The 14 crystals of the WC type in the table were treated with PBEsol in GPAW 26.7.0, and their lattice parameter c and mean nearest-neighbour distance are given as calculated.

```json
[
  {"crystal": "ZrHf", "c (Å)": 5.053, "mean nearest-neighbour distance (Å)": 3.1208},
  {"crystal": "ZnPb", "c (Å)": 4.334, "mean nearest-neighbour distance (Å)": 2.9815},
  {"crystal": "HfTe", "c (Å)": 3.847, "mean nearest-neighbour distance (Å)": 2.8688},
  {"crystal": "TiAl", "c (Å)": 4.621, "mean nearest-neighbour distance (Å)": 2.8359},
  {"crystal": "NbAg", "c (Å)": 4.962, "mean nearest-neighbour distance (Å)": 2.8113},
  {"crystal": "ZnHg", "c (Å)": 4.202, "mean nearest-neighbour distance (Å)": 2.8076},
  {"crystal": "InCu", "c (Å)": 4.128, "mean nearest-neighbour distance (Å)": 2.7296},
  {"crystal": "HfSe", "c (Å)": 3.598, "mean nearest-neighbour distance (Å)": 2.6956},
  {"crystal": "ZrS", "c (Å)": 3.422, "mean nearest-neighbour distance (Å)": 2.6078},
  {"crystal": "TaAs", "c (Å)": 3.462, "mean nearest-neighbour distance (Å)": 2.6068},
  {"crystal": "HfS", "c (Å)": 3.415, "mean nearest-neighbour distance (Å)": 2.5850},
  {"crystal": "MoAs", "c (Å)": 3.322, "mean nearest-neighbour distance (Å)": 2.5358},
  {"crystal": "FeCo", "c (Å)": 3.887, "mean nearest-neighbour distance (Å)": 2.3978},
  {"crystal": "TaN", "c (Å)": 2.873, "mean nearest-neighbour distance (Å)": 2.2177}
]
```

ZrHf has the largest lattice parameter c in the table, at 5.053 Å, and TaN the smallest, at 2.873 Å. Ordered by lattice parameter c, the crystals fall roughly into the same order of mean nearest-neighbour distance. The trend does not hold for FeCo relative to ZrS. The lattice parameter c is larger for FeCo (3.887 Å) than for ZrS (3.422 Å), while the mean nearest-neighbour distance is smaller for FeCo (2.3978 Å) than for ZrS (2.6078 Å). The same irregularity appears for ZnHg relative to HfTe: a larger lattice parameter c of 4.202 Å, compared with 3.847 Å, goes with a smaller mean nearest-neighbour distance of 2.8076 Å, compared with 2.8688 Å. The lattice parameter c increases steadily down the group in HfS 3.415 Å, HfSe 3.598 Å, HfTe 3.847 Å.